## A comparison of minimum direct gap, mean nearest-neighbour distance and electron affinity in films that contain aluminium

The 12 films that contain aluminium considered here were each calculated with PBE, using SIESTA, and their minimum direct gap, mean nearest-neighbour distance and electron affinity are collected in the table.

```
crystal            crystal structure                    film  minimum direct gap (eV)  mean nearest-neighbour distance (Å)  electron affinity (eV)
AlGaSbAs(11-20)                 P3m1                   6.3 Å                    0.994                                2.542                     4.3
TaAlO4(001)                     C2/m                  18.6 Å                    3.874                                1.882                     3.1
LiAlF4(110)                        –   9 Å, F at the surface                    6.563                                1.740                     3.0
AlP(110)                 zinc blende                   3.9 Å                    2.480                                2.319                     3.6
AlGaO3(100)                     C2/m                  17.7 Å                    2.991                                1.829                     4.2
AlGa2Sb2As(010)                 Imm2                   8.6 Å                    0.852                                2.597                     3.7
Al2B2PN3(010)                     Cm                   4.0 Å                    0.766                                1.673                     4.4
AlCuTe2(110)                   I-42d                   4.3 Å                    1.905                                2.587                     3.4
Li3Al3Cl2F10(110)                  –  9 Å, Cl at the surface                    5.245                                1.796                     2.7
AlN(11-20)                  wurtzite                   9.3 Å                    3.013                                1.860                     2.8
Li2AlGaO4(010)                  C2/m                   5.8 Å                    2.852                                1.897                     3.2
Al2GaAs3(100)                  I-4m2                  10.0 Å                    1.320                                2.482                     4.2
```

The largest electron affinity in the table belongs to Al2B2PN3(010), with 4.4 eV. At the other end of the range lies Li3Al3Cl2F10(110), with 2.7 eV. For most pairs of crystals in the table, the one with the larger electron affinity has the smaller minimum direct gap. One departure from the trend concerns AlGaO3(100) and AlCuTe2(110). With 4.2 eV against 3.4 eV, AlGaO3(100) has the larger electron affinity, but its minimum direct gap (2.991 eV) is larger than that of AlCuTe2(110) (1.905 eV). Taking separately the 3 crystals that contain lithium, one finds a mean electron affinity of 3.0 eV for them and of 3.7 eV for the rest.